The table lists the distance to the site's neighbours and change in volume per atom of 11 phosphorus-doped crystals, calculated with GFN1-xTB in tblite.

| crystal | crystal structure | defect | mean distance to neighbours (Å) | change in volume (%) |
|---|---|---|---|---|
| C | diamond | P-doped, cell of 32 atoms | 1.739 | 5.513 |
| VC | rock salt | P-doped, cell of 32 atoms | 2.228 | 2.939 |
| PtS | P4_2/mmc | P-doped, −1% biaxial strain in the (001) plane, cell of 32 atoms | 2.315 | 0.386 |
| Si5Ge3 | P3m1 | P-doped, −3% biaxial strain in the (0001) plane, cell of 32 atoms | 2.406 | 0.000 |
| SiGe | Imm2 | P-doped, −1% biaxial strain in the (001) plane, cell of 32 atoms | 2.457 | −0.115 |
| AlAs | wurtzite | P-doped, cell of 36 atoms | 2.361 | −0.189 |
| InAs | I-4m2 | P-doped, −3% biaxial strain in the (001) plane, cell of 32 atoms | 2.569 | −0.389 |
| Al2Ga3As5 | R3m | P-doped, cell of 30 atoms | 2.445 | −0.515 |
| GaAs | zinc blende | P-doped, cell of 32 atoms | 2.454 | −0.535 |
| SiGe2 | Cmcm | P-doped, cell of 24 atoms | 2.493 | −0.636 |
| Sn | diamond | P-doped, cell of 32 atoms | 2.605 | −1.628 |

Of all entries, the distance to the site's neighbours of P-doped Sn was largest (2.605 Å), and that of P-doped C was smallest (1.739 Å). Change in volume per atom and distance to the site's neighbours tended to move in opposite directions: where the change in volume per atom was larger, the distance to the site's neighbours was mostly smaller. P-doped SiGe and P-doped Al2Ga3As5 did not follow this tendency. P-doped SiGe had the larger change in volume per atom of the two (−0.115 % against −0.515 %), but its distance to the site's neighbours of 2.457 Å was larger than the 2.445 Å of P-doped Al2Ga3As5.